Below are the elastic constant C12, formation energy and lattice parameter c of 6 crystals of space group R3. All values come from calculations with r2SCAN in the unnamed code.

```json
[
  {"crystal": "GaIn6Sb7", "C12 (GPa)": 28.89, "formation energy (eV/atom)": -0.24, "c (Å)": 11.25},
  {"crystal": "GaIn6As7", "C12 (GPa)": 39.00, "formation energy (eV/atom)": -0.40, "c (Å)": 10.47},
  {"crystal": "GaIn6P7", "C12 (GPa)": 46.17, "formation energy (eV/atom)": -0.39, "c (Å)": 10.12},
  {"crystal": "CdBiO3", "C12 (GPa)": 125.16, "formation energy (eV/atom)": -1.15, "c (Å)": 14.76},
  {"crystal": "Cd2BiSbO6", "C12 (GPa)": 134.58, "formation energy (eV/atom)": -1.39, "c (Å)": 14.50},
  {"crystal": "CdSbO3", "C12 (GPa)": 172.14, "formation energy (eV/atom)": -1.34, "c (Å)": 14.58}
]
```

At 172.14 GPa, the elastic constant C12 of CdSbO3 is the highest in the set. That of GaIn6Sb7, 28.89 GPa, is the lowest. Where the formation energy is higher, the elastic constant C12 is usually lower.

An exception is GaIn6P7 against GaIn6As7: GaIn6P7 has the higher formation energy of the two (-0.39 eV/atom against -0.40 eV/atom), yet its elastic constant C12 of 46.17 GPa is higher than that of GaIn6As7 (39.00 GPa). The 3 crystals that contain indium have a mean elastic constant C12 of 38.02 GPa, the others one of 143.96 GPa. Down one group of the periodic table, the series GaIn6P7 46.17 GPa, GaIn6As7 39.00 GPa, GaIn6Sb7 28.89 GPa shows an elastic constant C12 that decreases at each step.